# Table of distance to the site's neighbours and change in volume per atom for point defects in crystals that contain lanthanum

For 10 point defects in crystals that contain lanthanum, the table gives distance to the site's neighbours and change in volume per atom as calculated with PET-OMAD-S in UPET 0.3.1.

| crystal | crystal structure | defect | mean distance to neighbours (Å) | change in volume (%) |
|---|---|---|---|---|
| LaHg | P4/mmm | Ga-doped, +3% biaxial strain in the (001) plane, cell of 32 atoms | 3.506 | −0.75 |
| LaSi | Cmcm | 12.5% Zr | 3.336 | −3.40 |
| La4Pb3 | I-43d | Ga-doped, cell of 28 atoms | 3.234 | −1.22 |
| LaAu | Cmcm | 8.33% Y, −0.5% biaxial strain in the (001) plane | 3.086 | −1.06 |
| LaMg2 | cubic Laves | Cd-doped, cell of 24 atoms | 3.034 | −0.88 |
| LaPd2Sb2 | P4/nmm | 25% Pb | 2.756 | 1.66 |
| LaAlO3 | R-3c | Sr-doped, cell of 40 atoms | 2.702 | −0.36 |
| Ba2LaTaO6 | R-3 | 16.7% F | 2.242 | 3.18 |
| LaCuO3 | R-3c | Zn-doped, cell of 40 atoms | 2.068 | 0.93 |
| LaAl2Ru2B | P4/mmm | 25% C | 2.028 | −0.69 |

Distance to the site's neighbours and change in volume per atom tend to move in opposite directions, a larger distance to the site's neighbours mostly paired with a smaller change in volume per atom. LaPd2Sb2 with 25% Pb and LaAl2Ru2B with 25% C run against this: LaPd2Sb2 with 25% Pb has the larger distance to the site's neighbours (2.756 Å against 2.028 Å), yet its change in volume per atom is larger (1.66 % against −0.69 %). Of all entries, Ba2LaTaO6 with 16.7% F has the largest change in volume per atom (3.18 %) and LaSi with 12.5% Zr the smallest (−3.40 %). The 3 crystals that contain oxygen have a mean change in volume per atom of 1.25 %, the others one of −0.91 %.